Listed below are 17 crystals that contain tantalum together with their volume per atom and elastic constant C11, as calculated with rev-vdW-DF2 using CP2K.

```
crystal	structure	volume per atom (Å³)	C11 (GPa)
TaGe	zinc blende	24.9	99.53
TaCdSe2	P-6m2	23.7	115.29
TaSe2	CdI2 type	22.2	138.33
TaMoSe4	P-6m2	21.7	163.09
TaWS4	P-6m2	18.7	221.79
Ta2Si	antifluorite	18.3	210.08
Ta3Nb	Fm-3m	18.0	270.65
TaAs	I4_1md	17.6	284.76
TaNbW2	F-43m	16.7	384.41
TaAsF	P3m1	16.5	77.69
Ta3InC	Pm-3m	16.2	203.79
TaW2Mo	F-43m	16.2	473.77
TaPt2	I4/mmm	16.2	310.46
TaPd3	Cu3Au type	15.4	296.71
TaNbN	P4/nmm	13.0	441.95
TaC	rock salt	11.0	754.06
TaB2	P6/mmm	9.1	592.52
```

The volume per atom and the elastic constant C11 tend to move in opposite directions: where the volume per atom is larger, the elastic constant C11 is mostly lower. One counterexample is TaWS4, whose volume per atom of 18.7 Å³ is larger than that of TaAsF (16.5 Å³). Its elastic constant C11 of 221.79 GPa is nevertheless higher than the 77.69 GPa found for TaAsF. Of the crystals in the table, 3 contain selenium. Their mean elastic constant C11 is 138.90 GPa, against 330.15 GPa for the others. The elastic constant C11 of TaNbW2 is 384.41 GPa and that of TaAsF is 77.69 GPa, a clear difference, even though their volume per atom is nearly equal at 16.7 Å³ and 16.5 Å³.